Crystals that contain iron, calculated net spin moment per atom, degree of spin polarisation near the Fermi level and density of states near the Fermi level

The net spin moment per atom, degree of spin polarisation near the Fermi level and density of states near the Fermi level of 7 crystals that contain iron in this table come from PBEsol calculations in SIESTA 5.4.2. The mean atomic mass follows directly from the composition and was not calculated.

```
crystal     structure  net moment per atom (μB)  degree of spin polarisation (%)  mean atomic mass (u)  DOS within 0.2 eV of the Fermi level (states/eV per atom)
ZrFe2     cubic Laves                       1.0                             14.0                    68                                                       0.75
Fe3NiB4          Imm2                       0.4                             57.4                    34                                                       0.52
FeNi6Pt         Fm-3m                       0.9                             69.1                    75                                                       1.13
K2LiFeH6       P4/mmm                       0.2                             81.5                    15                                                       0.53
FeNiPt           P3m1                       1.3                             58.3                   103                                                       0.85
FeCoNi2          Pmma                       1.4                             53.6                    58                                                       0.72
Fe3Co2Pt        P-3m1                       2.1                             73.1                    80                                                       1.05
```

Between the net spin moment per atom and the degree of spin polarisation near the Fermi level of these crystals no clear connection appears. The degree of spin polarisation near the Fermi level is highest for K2LiFeH6, at 81.5 %, and lowest for ZrFe2, at 14.0 %.